On the volume per atom and maximum atomic spin moment of crystals of two elements

In the table that follows, 9 crystals of two elements are listed together with their volume per atom and maximum atomic spin moment, as calculated with PBEsol in Quantum ESPRESSO.

| crystal | volume per atom (Å³) | max. spin moment of an atom (μB) |
|---|---|---|
| VO2 (P4_2/mnm) | 9.63 | 0.8 |
| CoMo3 (Pm-3n) | 14.05 | 1.0 |
| Co3Ir (P4/mmm) | 11.42 | 1.8 |
| Mn5Mo3 (P4/mmm) | 12.55 | 1.9 |
| CrGe (zinc blende) | 20.78 | 2.1 |
| FeNi (P4/mmm) | 10.77 | 2.6 |
| MnZn4 (Im-3m) | 17.85 | 2.7 |
| Cr5Te8 (C2/m) | 23.84 | 2.9 |
| MnPb (CsCl type) | 20.60 | 3.8 |

The volume per atom tends to be larger where the maximum atomic spin moment is larger. An exception is provided by FeNi and CoMo3. The maximum atomic spin moment is larger for FeNi, at 2.6 μB compared with 1.0 μB, yet the volume per atom of FeNi is smaller, at 10.77 Å³ compared with 14.05 Å³. Another deviation is observed for MnZn4 and CrGe. Of the two, the larger maximum atomic spin moment belongs to MnZn4, at 2.7 μB against 2.1 μB, whereas the volume per atom of MnZn4 is smaller, at 17.85 Å³ against 20.78 Å³.